What follows is a table of 10 crystals of space group C2/m that contain arsenic. The lattice parameter b, volume per atom and density in it were calculated at the r2SCAN+D3(BJ) level with VASP 6.6.1. Only the mean atomic mass is not a result of the calculations, since it is just the formula weight divided by the number of atoms.

| crystal | b (Å) | volume per atom (Å³) | mean atomic mass (u) | density (g/cm³) |
|---|---|---|---|---|
| AlB3As4 | 3.48 | 15.7 | 45 | 4.762 |
| Sb2AsS2 | 3.94 | 24.4 | 77 | 5.216 |
| GeAs | 3.79 | 23.3 | 74 | 5.251 |
| As2Se3 | 3.73 | 24.0 | 77 | 5.357 |
| AsPTe3 | 3.94 | 27.9 | 98 | 5.814 |
| Sb2AsO2 | 3.58 | 20.0 | 70 | 5.819 |
| Sb2AsSe2 | 4.03 | 26.4 | 95 | 5.988 |
| As2Te3 | 4.02 | 29.0 | 107 | 6.099 |
| Sb2AsTeSe | 4.09 | 28.5 | 105 | 6.127 |
| Sb2AsTe2 | 4.17 | 30.4 | 115 | 6.273 |

On the whole, volume per atom and lattice parameter b rise together here. Where the volume per atom is larger, the lattice parameter b is usually larger as well. For As2Se3 and GeAs, the volume per atom is 24.0 Å³ and 23.3 Å³, and the lattice parameter b is 3.73 Å and 3.79 Å. Here the crystal with the larger volume per atom has the smaller lattice parameter b, against the tendency. The 4 crystals that contain tellurium have a mean lattice parameter b of 4.05 Å, and the rest have a mean of 3.76 Å. The lattice parameter b ranges from 3.48 Å for AlB3As4 up to 4.17 Å for Sb2AsTe2. The lattice parameter b climbs step by step along Sb2AsO2 3.58 Å, Sb2AsS2 3.94 Å, Sb2AsSe2 4.03 Å, Sb2AsTe2 4.17 Å, where only one element changes down a single group.